### Mean nearest-neighbour distance and surface energy of films that contain boron

This entry records mean nearest-neighbour distance and surface energy for 9 films that contain boron. None of the values are measured: each comes from a SevenNet-l3i5 calculation in SevenNet.

```
crystal	crystal structure	film	mean nearest-neighbour distance (Å)	surface energy (J/m²)
AlInBSb3(010)	Cm	6.2 Å	2.392	0.364
AlBAs2(11-20)	R3m	9.3 Å	2.171	0.394
AlB3N4(11-20)	P3m1	6.7 Å	1.557	0.532
LaBO3(010)	Pnma	5.1 Å	1.561	1.080
BP(110)	zinc blende	9.6 Å	1.932	1.569
NbB2(11-20)	P6/mmm	10.8 Å	1.990	1.972
NiB(001)	Cmcm	5.9 Å	1.927	2.203
MnCoB2(100)	Pmn2_1	7.6 Å	1.934	2.640
TiB(001)	Pnma	6.7 Å	2.008	2.957
```

- For mean nearest-neighbour distance, the extremes are AlInBSb3(010) at 2.392 Å and AlB3N4(11-20) at 1.557 Å, the former being the largest and the latter the smallest in the set.
- No obvious pattern links the mean nearest-neighbour distance of these crystals to their surface energy.
- With a mean nearest-neighbour distance of 1.932 Å, BP(110) is very near MnCoB2(100) at 1.934 Å. The surface energy is another matter: 1.569 J/m² against 2.640 J/m².